We calculated the volume per atom, elastic constant C44, elastic constant C12 and density of 16 crystals that contain niobium. The method was GFN1-xTB, and the program was tblite. The results are in the table.

```
crystal     structure  volume per atom (Å³)  C44 (GPa)  C12 (GPa)  density (g/cm³)
NbSi3Ge3C         R3m                 18.79       26.3       27.2              4.5
NbMo3Se4S4       P3m1                 18.16        4.5       31.5              6.3
NbW3Se2S6        P3m1                 17.24        4.7       34.9              8.0
NbW2MoS8        P-6m2                 17.02        7.2       40.4              6.6
NbWMo2S8         P3m1                 17.15        4.4       40.5              5.9
NbWMo2S8        P-6m2                 17.16        3.8       40.5              5.8
NbW3S8          P-6m2                 16.93        6.5       41.0              7.4
Nb5S4            I4/m                 17.46       43.6       43.3              6.3
NbSi4C5         I-4m2                 11.82       94.7       68.0              3.7
NbSi3C4         P-4m2                 11.95       83.7       72.0              3.9
Nb7V           I4/mmm                 17.66       56.4       77.0              8.2
TaNb6          I4/mmm                 18.74       47.7       88.3              9.3
Nb7Au           Im-3m                 17.77       82.5      107.7              9.9
NbRu3O8           R-3                  9.86       44.1      116.9              7.4
NbRu11            R32                 14.26      132.4      119.2             11.7
NbSi5C6          P3m1                 11.71       72.9      120.3              3.6
```

A higher elastic constant C44 generally went with a higher elastic constant C12. This was a tendency, not a strict rule. The tendency failed for NbSi4C5 and NbRu3O8. NbSi4C5 had a higher elastic constant C44 (94.7 GPa against 44.1 GPa). But its elastic constant C12 of 68.0 GPa was lower than the 116.9 GPa of NbRu3O8. By elastic constant C44, Nb5S4 and NbRu3O8 were almost twins, with 43.6 GPa and 44.1 GPa. By elastic constant C12 they were not, with 43.3 GPa and 116.9 GPa.